# Density and volume per atom for crystals that contain gallium

The table below gives the density and volume per atom of 15 crystals that contain gallium, which I calculated with PBE in the unnamed plane-wave code. The mean atomic mass is not a calculated result but follows directly from the formula.

\begin{tabular}{lrrrr}
\hline
crystal & structure & mean atomic mass (u) & density (g/cm³) & volume per atom (Å³) \\
\hline
Ga5Sb2As3 & I-4m2 & 81.7 & 5.2 & 26.1 \\
Ta2Ga3 & P4/mmm & 114.2 & 10.1 & 18.8 \\
Cs3Ga & Cu3Au type & 117.1 & 2.9 & 67.8 \\
GaIn3P4 & Pm-3m & 67.3 & 5.5 & 20.4 \\
GaIn2N & R-3m & 78.3 & 4.3 & 30.5 \\
Ga2GeO5 & Pmc2\_1 & 36.5 & 4.9 & 12.5 \\
Ga3S & Cu3Au type & 60.3 & 5.0 & 20.0 \\
GaCd & CsCl type & 91.1 & 7.0 & 21.8 \\
Ga3AsN2 & P3m1 & 52.0 & 5.7 & 15.3 \\
Ga3InN4 & Pm-3m & 47.5 & 7.4 & 10.7 \\
Ga3InP4 & Pm-3m & 56.0 & 5.1 & 18.3 \\
Cs3Ga & P-3m1 & 117.1 & 2.3 & 85.5 \\
Ga3InP4 & P-4m2 & 56.0 & 4.2 & 22.2 \\
GaIr2 & cubic Laves & 151.4 & 15.1 & 16.6 \\
GaP & wurtzite & 50.3 & 4.0 & 20.9 \\
\hline
\end{tabular}

On the whole, the density falls as the volume per atom rises, though not for every pair. The tendency does not hold for GaCd and Ga2GeO5. Although GaCd has the larger volume per atom, 21.8 Å³ compared with 12.5 Å³, its density of 7.0 g/cm³ is higher than the 4.9 g/cm³ of Ga2GeO5. Despite its larger volume per atom, GaCd is denser than Ga2GeO5, because its atoms are heavier on average (91.1 u against 36.5 u). With density equal to mean atomic mass over volume per atom, the mass difference decides the comparison. At the top end of density is GaIr2 with 15.1 g/cm³. At the bottom end is Cs3Ga (P-3m1) with 2.3 g/cm³.